Table of effective hole mass, volume per atom and density for crystals that contain bismuth

The effective hole mass, volume per atom and density given here for 9 crystals that contain bismuth are calculated values (r2SCAN+D3(BJ), VASP).

| crystal | structure | hole mass (mₑ) | volume per atom (Å³) | density (g/cm³) |
|---|---|---|---|---|
| BiTeCl | P6_3mc | 0.799 | 33.06 | 6.23 |
| Bi2Sb4Te3Se6 | C2/m | 0.312 | 29.49 | 6.61 |
| BiTeI | P6_3mc | 0.787 | 38.63 | 6.64 |
| BiSbTeSe2 | R3m | 0.305 | 29.78 | 6.87 |
| Bi4TeSe3S2 | Cm | 0.256 | 29.01 | 7.24 |
| Bi5SbTe8S | Cm | 0.396 | 33.80 | 7.27 |
| Bi5SbTe9 | Cm | 0.187 | 34.60 | 7.41 |
| Bi2Te3 | R-3m | 0.160 | 34.94 | 7.61 |
| Bi2S2O | P4/nmm | 0.222 | 21.66 | 7.64 |

A larger effective hole mass is mostly accompanied by a lower density in this table. One deviation concerns Bi5SbTe8S and BiSbTeSe2: with 0.396 mₑ against 0.305 mₑ, Bi5SbTe8S has the larger effective hole mass, yet its density, 7.27 g/cm³, is higher than the 6.87 g/cm³ of BiSbTeSe2. Of the crystals in the table, BiTeCl has the largest effective hole mass (0.799 mₑ) and Bi2Te3 the smallest effective hole mass (0.160 mₑ).